# Calculated mean nearest-neighbour distance, Poisson's ratio and shear modulus of crystals of three elements

The following table gives calculated values of mean nearest-neighbour distance, Poisson's ratio and shear modulus for 9 crystals of three elements. The calculations were carried out in VASP 6.6.1 at the PBE level.

```
crystal,structure,mean nearest-neighbour distance (Å),Poisson's ratio,shear modulus (GPa)
AlFe2Mo,Heusler,2.5305,0.374,62.11
LuSc2N3,Immm,2.2732,0.188,147.98
Al4SbAs3,P-43m,2.5229,0.254,36.28
TaNbRu2,P4/mmm,2.7250,0.343,83.68
CuAg3O2,R-3m,1.9675,0.480,2.95
Al2BiAs,P-4m2,2.5888,0.258,29.02
Cd5TeSe4,I-4m2,2.7089,0.348,14.53
ZrNbN2,P4/mmm,2.2534,0.281,141.74
Sr4Se3S,Pm-3m,3.1223,0.230,28.33
```

The calculated mean nearest-neighbour distance reaches its largest value for Sr4Se3S, namely 3.1223 Å, and its smallest for CuAg3O2, namely 1.9675 Å. Across this table, the Poisson's ratio and the mean nearest-neighbour distance show no clear relation to each other.